Below are work function and maximum atomic spin moment for 7 films with (100) faces. All numbers come from our own PBEsol calculations in SIESTA. Before these calculations, another method, PBE, relaxes the crystal structures.

```
crystal,crystal structure,film,work function (eV),max. spin moment of an atom (μB)
Fe2Ru(100),Fmmm,7.2 Å,3.7,2.998
Ni3Pt2(100),C2/m,3.7 Å,5.1,0.878
Fe2Ni3(100),C2/m,10.8 Å,4.2,2.870
VO2(100),C2/m,11.5 Å,4.6,1.370
NiPt2Mo(100),–,"9 Å, Ni at the surface",4.8,0.032
NiPt(100),C2/m,8.7 Å,5.4,0.835
AlFe6AsN2(100),I-42m,7.8 Å,4.0,2.204
```

The work function spans from 3.7 eV for Fe2Ru(100) to 5.4 eV for NiPt(100). The table shows the maximum atomic spin moment mostly running against the work function: larger work function, smaller maximum atomic spin moment. Not every pair follows the pattern. For Ni3Pt2(100) and NiPt2Mo(100), the work functions are 5.1 eV and 4.8 eV, so Ni3Pt2(100) has the larger work function, yet the maximum atomic spin moments are 0.878 μB and 0.032 μB, and the maximum atomic spin moment of Ni3Pt2(100) is the larger one. For the 3 entries that contain iron, the mean work function comes to 4.0 eV. The other entries give 5.0 eV.